Calculated band gap and maximum atomic spin moment of crystals that contain phosphorus

The band gap and maximum atomic spin moment in this table rest on calculations with optB88-vdW in SIESTA and cover 6 crystals that contain phosphorus. The mean atomic mass listed here derives from the formula and needs no calculation.

```
crystal     structure  band gap (eV)  mean atomic mass (u)  max. spin moment of an atom (μB)
CrPS4            C2/m           0.51                    35                             2.953
NiPS4            C2/m           0.00                    36                             0.272
MnPS3            C2/m           1.02                    36                             4.234
FePS3            C2/m           0.16                    37                             3.270
Ni2P2Se3S3         R3           0.47                    51                             1.075
MoPI            P-6m2           0.00                    85                             1.672
```

The table places MnPS3 at the top in maximum atomic spin moment with 4.234 μB and NiPS4 at the bottom with 0.272 μB. The table shows a tendency for the maximum atomic spin moment to be larger when the band gap is larger. Against the trend, the maximum atomic spin moment of CrPS4 is smaller than that of FePS3, 2.953 μB against 3.270 μB, although its band gap is larger, 0.51 eV against 0.16 eV.